## Calculated minimum direct gap and density of crystals that contain oxygen

We calculated the minimum direct gap and density of 10 crystals that contain oxygen with optB88-vdW, using CP2K, and collect the results here. Unlike the other columns, the mean atomic mass is taken from the formula rather than calculated.

```
crystal     structure  minimum direct gap (eV)  mean atomic mass (u)  density (g/cm³)
GeO2             C2/c                     3.44                 34.88            3.872
WMoBr4O4           Pm                     0.78                 66.34            4.371
GeO              Pnma                     1.82                 44.31            4.391
TiO2         fluorite                     1.83                 26.62            4.720
Y2O3              R3m                     3.09                 45.16            4.913
NaInO2           R-3m                     1.93                 42.45            5.455
BaCaZrHfO6       Pmmm                     3.44                 54.31            6.268
GeSnO4         I4_1/a                     0.83                 42.56            6.407
HfTiO4           R-3m                     1.84                 48.39            8.019
Hf3TiO8          Immm                     2.48                 59.28            8.205
```

A similar minimum direct gap does not mean a similar density. For TiO2 and HfTiO4 the minimum direct gap is 1.83 eV and 1.84 eV, but the density is 4.720 g/cm³ and 8.019 g/cm³. Knowing the minimum direct gap of a crystal here tells you little about its density.